# Results: volume per atom and density of states near the Fermi level of crystals that contain tungsten

For 7 crystals that contain tungsten, the volume per atom and density of states near the Fermi level were computed with PBEsol using VASP 6.6.1, and the results are collected in the following table. The column of mean atomic mass is given for reference and follows from the formula alone.

```
crystal           volume per atom (Å³)  mean atomic mass (u)  DOS within 0.2 eV of the Fermi level (states/eV per atom)
Zr2VW3 (Cmmm)                    16.70                 130.8                                                        1.0
ZrNb3WC5 (R3m)                   11.14                  61.4                                                        0.3
Ti2TaWSi4 (Pmm2)                 14.83                  71.6                                                        0.4
Ta4W3 (R3m)                      17.25                 182.2                                                        0.9
HfTaWC3 (P3m1)                   11.06                  96.6                                                        0.3
HfTaW2Mo2 (Imm2)                 17.28                 153.2                                                        0.5
W2Si3Ge (Cm)                     13.76                  87.4                                                        0.1
```

The smallest volume per atom was calculated for HfTaWC3, 11.06 Å³, whereas HfTaW2Mo2 reaches the largest volume per atom in the set, 17.28 Å³. The volumes per atom roughly follow the densities of states near the Fermi level, with the larger volumes per atom found mostly among the crystals of higher density of states near the Fermi level. This does not hold for Zr2VW3 compared with HfTaW2Mo2. With a higher density of states near the Fermi level, 1.0 states/eV per atom versus 0.5 states/eV per atom, Zr2VW3 nonetheless has a smaller volume per atom, 16.70 Å³ versus 17.28 Å³.